The table below gives the volume per atom, density of states near the Fermi level and density of 10 crystals that contain tantalum, as calculated with PBE in GPAW. The column with the mean atomic mass is given by the formula alone and is not a calculated result.

| crystal | structure | volume per atom (Å³) | mean atomic mass (u) | DOS within 0.2 eV of the Fermi level (states/eV per atom) | density (g/cm³) |
|---|---|---|---|---|---|
| Ta3NbIr4 | I4/mmm | 16.07 | 175.58 | 0.78 | 18.141 |
| Ta2Mo | P-3m1 | 17.38 | 152.62 | 0.96 | 14.580 |
| TaNiWMo | F-43m | 15.32 | 129.86 | 1.13 | 14.079 |
| ZrTa2C3 | P-3m1 | 11.75 | 81.53 | 0.30 | 11.526 |
| Ta2SiC | Pmm2 | 14.60 | 100.50 | 0.57 | 11.433 |
| TaNbC2 | P-3m1 | 11.82 | 74.47 | 0.46 | 10.460 |
| TaNbGa6 | C2/m | 16.12 | 86.52 | 0.18 | 8.912 |
| CaTa2PbO6 | I-42m | 13.18 | 70.52 | 0.35 | 8.883 |
| Ti2TaNbN4 | P2/m | 10.19 | 53.20 | 0.44 | 8.667 |
| Ti3TaSi4 | Pm | 15.04 | 54.61 | 0.48 | 6.031 |

The density ranges from 6.031 g/cm³ for Ti3TaSi4 to 18.141 g/cm³ for Ta3NbIr4. A tendency can be seen for the density to be higher where the mean atomic mass is higher. An exception is seen with Ta2SiC and ZrTa2C3: Ta2SiC has the higher mean atomic mass (100.50 u against 81.53 u), yet its density (11.433 g/cm³) is lower than that of ZrTa2C3 (11.526 g/cm³).